# Films that contain sulfur, with surface energy and band gap

This table holds calculated surface energy and band gap for 7 films that contain sulfur. The method is r2SCAN, and the program is GPAW.

| crystal | crystal structure | film | surface energy (J/m²) | band gap (eV) |
|---|---|---|---|---|
| BeS(110) | zinc blende | 10.3 Å | 0.704 | 3.4 |
| CdS(11-20) | wurtzite | 8.3 Å | 0.424 | 2.3 |
| AgGaS2(110) | I-42d | 8.0 Å | 0.460 | 2.1 |
| Ag2S(010) | Cmcm | 10.4 Å | 0.264 | 1.7 |
| BaMoS4(001) | I4_1/a | 16.2 Å | 0.187 | 1.4 |
| PbSnS2(010) | Amm2 | 6.1 Å | 0.449 | 1.0 |
| OsS2(100) | Pnnm | 18.0 Å | 2.223 | 0.0 |

Sorting by surface energy does not bring the band gap into any clear order. The surface energy ranges from 0.187 J/m² for BaMoS4(001) up to 2.223 J/m² for OsS2(100).